I calculated the density of states near the Fermi level and formation energy of 16 crystals of space group Immm with PBE, using Quantum ESPRESSO, and the table lists the results. The column of mean atomic mass needs no calculation, since the formula fixes it.

| crystal | DOS within 0.2 eV of the Fermi level (states/eV per atom) | mean atomic mass (u) | formation energy (eV/atom) |
|---|---|---|---|
| Ti5C2N3 | 0.37 | 31 | -1.428 |
| Al6Co | 0.34 | 32 | -0.116 |
| ZrTi4N5 | 0.43 | 35 | -1.713 |
| Fe2MoB4 | 0.55 | 36 | -0.392 |
| Ti2SiGe | 0.65 | 49 | -0.483 |
| TiNbSi2 | 0.49 | 49 | -0.460 |
| Y2AlSi2 | 0.48 | 52 | -0.745 |
| Zr2HfCN2 | 0.27 | 67 | -1.536 |
| Hf3Ti2N5 | 0.39 | 70 | -1.711 |
| Sr2PbO3 | 0.15 | 72 | -1.953 |
| Zr2Hf3N5 | 0.31 | 79 | -1.743 |
| Ni2Ru3 | 1.40 | 84 | 0.127 |
| ZrHf4N5 | 0.30 | 88 | -1.735 |
| CuAgAu2Sn2 | 0.35 | 134 | -0.079 |
| Pd3Pt2 | 1.99 | 142 | -0.019 |
| NbPt2 | 0.58 | 161 | -0.717 |

A higher density of states near the Fermi level mostly goes with a higher formation energy in this table. The formation energy of Y2AlSi2 is lower than that of Al6Co (-0.745 eV/atom against -0.116 eV/atom), even though Y2AlSi2 has the higher density of states near the Fermi level (0.48 states/eV per atom against 0.34 states/eV per atom).